For 7 crystals of four elements, the volume per atom, formation energy and maximum atomic spin moment were calculated with PBE, using VASP 6.6.1, and are listed below. The column of mean atomic mass is derived from the formula alone.

```
crystal     structure  volume per atom (Å³)  formation energy (eV/atom)  mean atomic mass (u)  max. spin moment of an atom (μB)
Ca3V6AlCu2       C2/m                 18.41                       0.343                 48.33                               1.3
VSi4SnC4         Imm2                 13.28                       0.275                 33.00                               1.7
Al5InFeAg3       P3m1                 17.70                      −0.004                 62.92                               0.0
SrMnCu9P4        C2/m                 14.39                      −0.244                 55.89                               3.1
Ta3Al2NiC       Fd-3m                 14.11                      −0.587                 95.36                               0.0
Ta2FeWB3         Cmcm                 10.92                      −0.641                 90.57                               0.0
CaFeSO         Cmc2_1                 16.91                      −1.636                 36.00                               3.0
```

Crystals with a higher mean atomic mass tend to have a smaller maximum atomic spin moment. The tendency does not hold for SrMnCu9P4 compared with VSi4SnC4. Although the mean atomic mass of SrMnCu9P4 is higher, at 55.89 u against 33.00 u, its maximum atomic spin moment of 3.1 μB is larger than the 1.7 μB of VSi4SnC4.